Collected below are the density of states near the Fermi level, change in volume per atom and distance to the site's neighbours of 17 point defects in crystals that contain silicon, obtained from PBEsol calculations carried out with VASP 6.6.1.

| crystal | crystal structure | defect | DOS within 0.4 eV of the Fermi level (states/eV per atom) | change in volume (%) | mean distance to neighbours (Å) |
|---|---|---|---|---|---|
| ZrCo2Si2 | I4/mmm | Mo-doped, cell of 25 atoms | 0.591 | -1.611 | 2.92 |
| TiNiSi2 | Pmmm | 25% Ta, +1.5% biaxial strain in the (010) plane | 0.502 | 1.034 | 2.66 |
| Ga4SiPb | R3m | 6.25% Sn | 0.432 | 1.580 | 2.98 |
| YSi3 | I4/mmm | 12.5% Hf | 0.381 | -1.550 | 2.88 |
| YTaSi2 | Pmc2_1 | 12.5% Hf | 0.334 | 0.850 | 2.80 |
| PdPtSi2 | Pmc2_1 | 12.5% As, +2.4% biaxial strain in the (010) plane | 0.296 | 1.097 | 2.68 |
| NiPdSi2 | Pmm2 | 6.25% C | 0.294 | -1.293 | 2.53 |
| Pd2SiGe | P4mm | Sb-doped, cell of 32 atoms | 0.293 | 1.807 | 2.65 |
| CoNi3Si8 | Pm-3m | Al-doped, cell of 24 atoms | 0.291 | 4.517 | 2.48 |
| NiPtSi2 | Pmn2_1 | 6.25% In | 0.284 | 1.986 | 2.66 |
| Pt2SiGe | Pm | 25% Al | 0.246 | 0.109 | 2.67 |
| PtSi | Pnma | 6.25% Ga | 0.227 | 0.222 | 2.65 |
| CaSi2 | R-3m | 6.25% Al | 0.204 | 1.274 | 2.40 |
| SiGeSn2 | P3m1 | 6.25% Bi | 0.202 | 0.847 | 2.88 |
| WSi2 | I4/mmm | V-doped, −1.2% biaxial strain in the (001) plane, cell of 27 atoms | 0.176 | -0.143 | 2.57 |
| Si5C | Imm2 | 11.1% B | 0.088 | 0.541 | 2.01 |
| Si14GeC | P3m1 | Sn-doped, cell of 64 atoms | 0.080 | 0.790 | 2.49 |

No crystal in the table exceeds Mo-doped ZrCo2Si2 in density of states near the Fermi level (0.591 states/eV per atom), and none falls below Sn-doped Si14GeC (0.080 states/eV per atom). A larger distance to the site's neighbours generally goes along with a higher density of states near the Fermi level in this table. The tendency is not without exceptions. Thus SiGeSn2 with 6.25% Bi has a larger distance to the site's neighbours than NiPdSi2 with 6.25% C (2.88 Å against 2.53 Å), yet its density of states near the Fermi level is lower: 0.202 states/eV per atom compared with 0.294 states/eV per atom. Between Al-doped CoNi3Si8 and Sn-doped Si14GeC, the distance to the site's neighbours hardly differs (2.48 Å compared with 2.49 Å), while the density of states near the Fermi level differs markedly (0.291 states/eV per atom compared with 0.080 states/eV per atom).